Survey of density of states near the Fermi level and work function across films with (110) faces

The table below gives the density of states near the Fermi level and work function of 10 films with (110) faces, calculated with PBE in CP2K.

```
crystal       crystal structure                     film  DOS within 0.2 eV of the Fermi level (states/eV per atom)  work function (eV)
AuPt(110)                     –  12 Å, Au at the surface                                                        1.0               5.555
AuPd(110)                P4/nmm                    6.1 Å                                                        1.1               5.182
VWSi4(110)                 C2/m                    5.9 Å                                                        0.7               4.998
Al2CuRu(110)             P4/mmm                    4.3 Å                                                        0.6               4.698
WMo(110)              CsCl type                   13.5 Å                                                        0.7               4.639
Al4CuPt(110)               Cmme                    6.7 Å                                                        0.5               4.625
WSiGe(110)                    –   9 Å, Ge at the surface                                                        0.6               4.434
Al4Ni(110)                 I4/m                   13.0 Å                                                        0.4               4.356
NbC(110)            zinc blende                    5.1 Å                                                        0.6               3.911
HfC(110)              rock salt                    6.6 Å                                                        0.2               3.292
```

At 1.1 states/eV per atom, the density of states near the Fermi level of AuPd(110) exceeds that of every other entry, and at 0.2 states/eV per atom, the density of states near the Fermi level of HfC(110) is below all the rest. The work function and the density of states near the Fermi level broadly rise together: entries whose work function is larger mostly have a density of states near the Fermi level that is higher too. One departure from the trend involves Al4CuPt(110) and NbC(110). The work function is 4.625 eV for Al4CuPt(110) and 3.911 eV for NbC(110), whereas the density of states near the Fermi level is 0.5 states/eV per atom and 0.6 states/eV per atom respectively, so the density of states near the Fermi level of Al4CuPt(110) is lower despite its larger work function.